Density of states near the Fermi level, Fermi velocity and volume per atom of crystals of space group P3m1

Below are density of states near the Fermi level, Fermi velocity and volume per atom for 8 crystals of space group P3m1. They come from calculations with vdW-DF-cx, carried out in SIESTA 5.4.2.

```
crystal	DOS within 0.2 eV of the Fermi level (states/eV per atom)	mean Fermi velocity (×10⁵ m/s)	volume per atom (Å³)
TiNbC	0.943	2.7	13.3
TiNbGe	0.764	2.9	17.2
TiNbSi	0.746	3.8	17.0
TaWN	0.582	6.3	12.8
NbSbCl	0.548	4.1	22.3
TaWGe	0.543	4.7	17.2
TaSbCl	0.429	5.3	21.9
PtTeS	0.288	4.8	20.7
```

Of all entries, TiNbC shows the highest density of states near the Fermi level (0.943 states/eV per atom) and PtTeS the lowest (0.288 states/eV per atom). There is a tendency for the Fermi velocity to go down as the density of states near the Fermi level goes up, with some exceptions. Compare TaWN and TaWGe: density of states near the Fermi level 0.582 states/eV per atom and 0.543 states/eV per atom, Fermi velocity 6.3 ×10⁵ m/s and 4.7 ×10⁵ m/s. Here the crystal with the higher density of states near the Fermi level has the higher Fermi velocity, against the trend. For TiNbC 0.943 states/eV per atom, TiNbSi 0.746 states/eV per atom, TiNbGe 0.764 states/eV per atom, only one element changes, moving down a group, but the density of states near the Fermi level does not follow a single direction. For the 3 entries that contain titanium, the mean density of states near the Fermi level is 0.818 states/eV per atom. The remaining entries give 0.478 states/eV per atom.